Below are the change in volume per atom, maximum atomic spin moment and density of states near the Fermi level of 12 point defects in crystals that contain vanadium. All values were calculated with PBEsol using VASP.

```
crystal	crystal structure	defect	change in volume (%)	max. spin moment of an atom (μB)	DOS within 0.4 eV of the Fermi level (states/eV per atom)
VAl3	I4/mmm	11.1% Fe	-0.5	1.65	0.3
VPt3	Cu3Au type	25% Ti	0.7	1.38	1.0
HfTiV2O8	Immm	12.5% N	2.7	0.76	0.3
VFeN2	P-4m2	W-doped, cell of 32 atoms	1.1	0.25	0.8
TiVO4	P-42_1m	Sb-doped, cell of 24 atoms	3.2	1.30	0.3
TaVBe2B2	P-6m2	Mn-doped, cell of 24 atoms	-0.8	1.19	0.3
VO	rock salt	Sn-doped, cell of 32 atoms	5.3	1.99	0.6
VFeRu2	Heusler	12.5% Ta	1.4	2.94	0.9
VPtSi	half-Heusler	25% Al	0.7	0.78	0.7
Ti3VSi4	Pmmm	16.7% Mn	-2.0	1.89	0.7
Mg4VN4	P-43m	12.5% C	0.7	0.88	0.3
VCoSb	half-Heusler	Mo-doped, cell of 24 atoms	0.9	1.30	1.0
```

- Put side by side, the density of states near the Fermi level and change in volume per atom values show no clear pattern.
- At the top end of the change in volume per atom column is Sn-doped VO (5.3 %), and at the bottom end is Ti3VSi4 with 16.7% Mn (-2.0 %).
- For the 3 crystals that contain oxygen, the change in volume per atom comes to 3.7 % on average, against 0.2 % for the remaining ones.